I ran LDA calculations in GPAW for 7 films that contain titanium and collected their minimum direct gap, electron affinity and ionisation energy in the table below.

| crystal | crystal structure | film | minimum direct gap (eV) | electron affinity (eV) | ionisation energy (eV) |
|---|---|---|---|---|---|
| Ti2Ni2SiGe(100) | Pmn2_1 | 3.6 Å | 0.16 | 4.583 | 4.7 |
| Sr2TiSnO6(100) | I4/m | 5.5 Å | 3.22 | 2.697 | 5.8 |
| SrTiO3(100) | I4/mcm | 8.2 Å | 2.51 | 4.019 | 6.5 |
| TiSnO4(100) | I-4m2 | 7.6 Å | 3.18 | 4.599 | 7.4 |
| Hf3TiO8(010) | Immm | 10.0 Å | 2.30 | 5.303 | 7.5 |
| HfTiO4(010) | Pc | 4.9 Å | 3.44 | 4.654 | 8.1 |
| TiO2(100) | Pbcn | 4.5 Å | 3.09 | 5.077 | 8.1 |

Hf3TiO8(010) has the largest electron affinity in the table, at 5.303 eV, and Sr2TiSnO6(100) the smallest electron affinity, at 2.697 eV. The data show a positive link between ionisation energy and electron affinity, although some crystals may not follow it. One exception is HfTiO4(010): its ionisation energy is higher than that of Hf3TiO8(010) (8.1 eV against 7.5 eV), yet its electron affinity is smaller (4.654 eV against 5.303 eV).